## Computed elastic constant C13, elastic constant C33, elastic constant C12 and density of selected crystals of space group I-4m2

Using MACE-MPA-0 in MACE, I worked out the elastic constant C13, elastic constant C33, elastic constant C12 and density for 8 crystals of space group I-4m2, and these calculated values make up the table below.

| crystal | C13 (GPa) | C33 (GPa) | C12 (GPa) | density (g/cm³) |
|---|---|---|---|---|
| LaTaSi2O8 | 124 | 414.4 | 57 | 5.763 |
| Mg3Se2S | 44 | 64.6 | 28 | 2.815 |
| Mg2Cu3O5 | 112 | 110.9 | 84 | 4.453 |
| CdCo2O3 | 109 | 150.8 | 73 | 5.633 |
| TaAlO4 | 127 | 190.3 | 122 | 6.376 |
| ZnGaCuIr | 148 | 197.1 | 125 | 11.832 |
| ZrHfO4 | 120 | 203.6 | 104 | 6.311 |
| LaNbGe2O8 | 121 | 393.4 | 53 | 5.334 |

Broadly speaking, the density and the elastic constant C12 rise together, though there are some exceptions. LaTaSi2O8 and Mg2Cu3O5 are a case where the tendency fails, since LaTaSi2O8 has the higher density (5.763 g/cm³ compared with 4.453 g/cm³) but an elastic constant C12 that is lower (57 GPa compared with 84 GPa). ZnGaCuIr comes out with the highest density in the table, 11.832 g/cm³, whilst Mg3Se2S has the lowest density, 2.815 g/cm³.